We collect here the distance to the site's neighbours and change in volume per atom of 17 point defects in crystals that contain silicon. PET-MAD-S 1.6 calculations in UPET 0.3.1 provide every value.

| crystal | crystal structure | defect | mean distance to neighbours (Å) | change in volume (%) |
|---|---|---|---|---|
| LaZr3Si4 | Pm | 16.7% Nb, −0.75% biaxial strain in the (001) plane | 2.764 | -1.2 |
| SrSi2 | P4_332 | Sb-doped, cell of 24 atoms | 2.679 | 3.4 |
| SiC | R3m | 3.12% Se | 2.258 | 2.2 |
| Ta5Si3 | I4/mcm | 16.7% Sb | 2.715 | 4.0 |
| Si2GeC | P-4m2 | 25% Ga | 2.107 | 1.2 |
| WSi4C5 | R3m | Nb-doped, cell of 40 atoms | 2.115 | 0.7 |
| NiPdSi | Amm2 | Ge-doped, cell of 27 atoms | 2.461 | 0.7 |
| CoSi2 | fluorite | Fe-doped, cell of 24 atoms | 2.297 | 0.3 |
| Si6GeC | R3 | Ga-doped, cell of 32 atoms | 2.300 | -0.1 |
| Pd6SiGe2 | P-6 | Al-doped, cell of 27 atoms | 2.535 | -0.3 |
| Si2Ge3Pb | Imm2 | 3.7% As | 2.593 | 0.2 |
| ThSi2 | I4_1/amd | 25% La | 3.172 | 0.9 |
| Ti5Si3 | P6_3/mcm | 16.7% Ge | 2.739 | 0.7 |
| AlIr2Si2 | P-3m1 | 16.7% Cu | 2.596 | 0.6 |
| LaPt2SiGe | P4/nmm | 12.5% Ir | 2.527 | -0.8 |
| Y5Si3 | P6_3/mcm | Ge-doped, cell of 32 atoms | 3.226 | 0.2 |
| Si3Ge11 | Cm | In-doped, cell of 28 atoms | 2.571 | 1.6 |

The distance to the site's neighbours varies from crystal to crystal without any evident link to the change in volume per atom. The change in volume per atom ranges from -1.2 % for LaZr3Si4 with 16.7% Nb to 4.0 % for Ta5Si3 with 16.7% Sb.